### Table: electron affinity and band gap of films with (010) faces that contain sulfur

The 12 films with (010) faces that contain sulfur in the following table were each treated with HSE06 in VASP, and the table shows the calculated electron affinity and band gap. Before these calculations, all structures were relaxed using PBE.

| crystal | crystal structure | film | electron affinity (eV) | band gap (eV) |
|---|---|---|---|---|
| Ge5Te3SeS(010) | Cm | 8.2 Å | 3.895 | 1.322 |
| Pb5TeS4(010) | C2/m | 8.6 Å | 3.259 | 1.890 |
| Ge5Te4S(010) | Cm | 8.3 Å | 3.881 | 1.264 |
| AgBiS(010) | Pnma | 4.4 Å | 4.561 | 0.865 |
| Na2S(010) | Pnma | 4.3 Å | 1.424 | 2.388 |
| Ge3TeSeS(010) | Cm | 6.0 Å | 4.093 | 1.312 |
| SnPbTeS(010) | Cm | 8.8 Å | 3.424 | 1.467 |
| Mg2TeS(010) | Cm | 8.7 Å | 3.048 | 3.198 |
| Cd3TeSeS(010) | Cm | 8.8 Å | 3.920 | 2.305 |
| HfPbS3(010) | Pnma | 5.7 Å | 3.773 | 2.601 |
| Pb6SeS5(010) | C2/m | 19.2 Å | 3.927 | 0.781 |
| SnS(010) | Pnma | 4.0 Å | 3.628 | 1.863 |

There is a general tendency for the band gap to fall as the electron affinity rises: a larger electron affinity mostly goes with a smaller band gap. The trend does not hold everywhere. Compare Cd3TeSeS(010) and SnPbTeS(010), with an electron affinity of 3.920 eV and 3.424 eV respectively. Although Cd3TeSeS(010) has the larger electron affinity, its band gap of 2.305 eV is larger than the 1.467 eV found for SnPbTeS(010). The electron affinity hardly distinguishes Ge5Te3SeS(010) from Cd3TeSeS(010), with 3.895 eV against 3.920 eV. The band gap, by contrast, is 1.322 eV for Ge5Te3SeS(010) and 2.305 eV for Cd3TeSeS(010).